### Table of net spin moments per atom for crystals of space group P4/mmm that contain ruthenium

For this table I ran Quantum ESPRESSO with PBEsol on 7 crystals of space group P4/mmm that contain ruthenium and took their net spin moments per atom from the output. Before these calculations I had relaxed the crystal structures with PBE. The mean atomic mass is not something I calculated. It follows directly from the formula.

| crystal | mean atomic mass (u) | net moment per atom (μB) |
|---|---|---|
| Cu6PdRuN2 | 61.7 | 0.167 |
| Co2IrRu | 102.8 | 0.526 |
| BaSrRu2O6 | 52.3 | 0.365 |
| Ni9PtRu2 | 77.1 | 0.680 |
| Ba2TiRuO6 | 52.0 | 0.031 |
| BaSr2Ru3O9 | 50.7 | 0.364 |
| Cr6PdRuN2 | 54.7 | 0.395 |

Where the net spin moment per atom is larger, the mean atomic mass is mostly higher as well. I'd point out BaSrRu2O6 and Cu6PdRuN2 as a counterexample. BaSrRu2O6 has a net spin moment per atom of 0.365 μB and Cu6PdRuN2 one of 0.167 μB, while their mean atomic masses are 52.3 u and 61.7 u, so the mean atomic mass of BaSrRu2O6 is lower. Of all the crystals here, Ni9PtRu2 has the largest net spin moment per atom, 0.680 μB, and Ba2TiRuO6 the smallest net spin moment per atom, 0.031 μB. I averaged the net spin moment per atom separately: 0.253 μB for the 3 crystals that contain oxygen, and 0.442 μB for the rest.